### Exercise on crystals that contain silicon: Poisson's ratio, density, Debye temperature and Young's modulus

We start from 10 crystals that contain silicon. For each of them the table gives the Poisson's ratio, density, Debye temperature and Young's modulus, calculated at the PET-OMat-S level with UPET 0.3.1.

```
crystal               Poisson's ratio  density (g/cm³)  elastic Debye temperature (K)  Young's modulus (GPa)
CaSi2 (P4_332)                  0.395             2.46                          297.6                     42
RuWSi (half-Heusler)            0.363            10.51                          343.3                    194
Pt3IrSi4 (Pm)                   0.316            12.26                          341.8                    206
ZrTaCo4Si4 (Cmmm)               0.290             7.83                          482.8                    238
CoSi2 (I4/mmm)                  0.376             5.28                          429.2                    125
SiSn2O4 (spinel)                0.404             5.48                          295.6                     70
TiSiO4 (I-4m2)                  0.310             3.74                          743.4                    232
TaSiSn (P3_212)                 0.276            10.14                          340.4                    187
CoNiRu2Si8 (Cm)                 0.345             5.43                          444.8                    149
Si5GePb2 (Cmm2)                 0.271             5.12                          273.8                     77
```

The Debye temperature ranges from 273.8 K for Si5GePb2 to 743.4 K for TiSiO4. In most cases, the crystal with the higher Young's modulus also has the higher Debye temperature. A counterexample is found in Pt3IrSi4 and CoNiRu2Si8: 206 GPa against 149 GPa in Young's modulus, so Pt3IrSi4 has the higher Young's modulus, but 341.8 K against 444.8 K in Debye temperature, so its Debye temperature is lower. A second exception is TaSiSn compared with CoSi2: the Young's modulus of TaSiSn is higher (187 GPa against 125 GPa), yet its Debye temperature is lower (340.4 K against 429.2 K).